We calculated the effective electron mass, band gap and formation energy of 13 crystals of space group P2 that contain oxygen with PBE, using GPAW, and collected the results in this table. The mean atomic mass isn't a calculated result. It follows directly from the formula.

| crystal | mean atomic mass (u) | electron mass (mₑ) | band gap (eV) | formation energy (eV/atom) |
|---|---|---|---|---|
| Lu2TaNbO8 | 62.6 | 3.899 | 3.6 | −3.16 |
| TiSiCO6 | 20.4 | 2.561 | 3.7 | −2.14 |
| TaNbAl2O8 | 38.0 | 2.521 | 3.3 | −2.83 |
| LuScTa2O8 | 59.2 | 1.933 | 4.0 | −3.18 |
| MgCdWMoO8 | 45.4 | 1.905 | 2.6 | −2.05 |
| Hf2SiSnO8 | 52.6 | 1.657 | 3.6 | −2.69 |
| ZrHfSi2O8 | 37.8 | 1.630 | 3.7 | −2.83 |
| SiSnCO6 | 28.3 | 0.714 | 2.5 | −1.55 |
| Hf2SiPbO8 | 60.0 | 0.664 | 2.0 | −2.46 |
| SiGePbO6 | 44.9 | 0.650 | 1.5 | −1.54 |
| ZrSiO4 | 30.6 | 0.627 | 4.9 | −2.96 |
| Si2GeSn3O12 | 37.6 | 0.434 | 2.0 | −1.82 |
| HfSiGe2O8 | 40.0 | 0.376 | 2.7 | −2.22 |

SiGePbO6 comes out on top for formation energy with −1.54 eV/atom, while LuScTa2O8 sits at the bottom with −3.18 eV/atom. The formation energy and the band gap mostly move in opposite directions, so a higher formation energy usually means a smaller band gap. Not every pair fits. The formation energy of TiSiCO6 is higher than that of TaNbAl2O8 (−2.14 eV/atom against −2.83 eV/atom), and still the band gap of TiSiCO6 is larger (3.7 eV against 3.3 eV). For the 3 crystals that contain tantalum, the mean formation energy comes to −3.06 eV/atom. The remaining crystals average −2.23 eV/atom.